Debye temperature, shear modulus and Poisson's ratio of crystals that contain nitrogen

For 8 crystals that contain nitrogen we calculated Debye temperature, shear modulus and Poisson's ratio with PBEsol, using ABINIT 10.8.3, and collected the results in the table.

| crystal | elastic Debye temperature (K) | shear modulus (GPa) | Poisson's ratio |
|---|---|---|---|
| ScAlN2 (R-3m) | 956.1 | 163.9 | 0.22 |
| YN (rock salt) | 628.3 | 128.6 | 0.20 |
| YGaN2 (P-4m2) | 342.0 | 32.9 | 0.39 |
| ScAlGaN3 (P3m1) | 810.6 | 143.9 | 0.24 |
| Sr5CaBi2N2 (I4/mmm) | 294.4 | 41.4 | 0.17 |
| Sc2AlN3 (P-3m1) | 920.2 | 158.2 | 0.22 |
| AlGaB2N4 (Cm) | 1001.4 | 164.8 | 0.24 |
| YScN2 (P3m1) | 457.8 | 51.0 | 0.34 |

- The shear modulus ranges from 32.9 GPa for YGaN2 up to 164.8 GPa for AlGaB2N4.
- Crystals with a higher shear modulus mostly have a higher Debye temperature as well.
- Sr5CaBi2N2 and YGaN2 go against this. The shear modulus is 41.4 GPa for Sr5CaBi2N2 and 32.9 GPa for YGaN2, while the Debye temperature is 294.4 K for Sr5CaBi2N2 and 342.0 K for YGaN2, so Sr5CaBi2N2 has the lower Debye temperature despite its higher shear modulus.
- For the 4 crystals that contain aluminium, the mean shear modulus is 157.7 GPa. For all other crystals it is 63.5 GPa.

Calculations like these leave open whether every crystal can be made, and a few of them exist only on paper.